## Computed mean nearest-neighbour distance and work function across single layers

Below are 9 single layers with their mean nearest-neighbour distance and work function. Each value was computed in Quantum ESPRESSO 7.5 at the PBE level.

| crystal | mean nearest-neighbour distance (Å) | work function (eV) |
|---|---|---|
| WMoTe4 | 2.744 | 4.472 |
| Zr2HfMoTe8 | 2.844 | 4.761 |
| AlPd4RuI2 | 2.729 | 4.797 |
| InSbTe3 | 3.005 | 5.004 |
| SnTeSe | 2.820 | 5.212 |
| ZrTi2Se6 | 2.592 | 5.309 |
| Nb2PtSnS8 | 2.466 | 5.550 |
| ZrWSe2S2 | 2.523 | 5.712 |
| Ta3WS8 | 2.451 | 5.926 |

The work function spans from 4.472 eV for WMoTe4 to 5.926 eV for Ta3WS8. In most cases, where the mean nearest-neighbour distance is larger, the work function is smaller.

InSbTe3 goes against this. Its mean nearest-neighbour distance is larger than that of WMoTe4 (3.005 Å against 2.744 Å). Yet its work function is larger (5.004 eV against 4.472 eV). SnTeSe and AlPd4RuI2 are another exception. SnTeSe has the larger mean nearest-neighbour distance, 2.820 Å against 2.729 Å. Yet its work function is larger, 5.212 eV against 4.797 eV.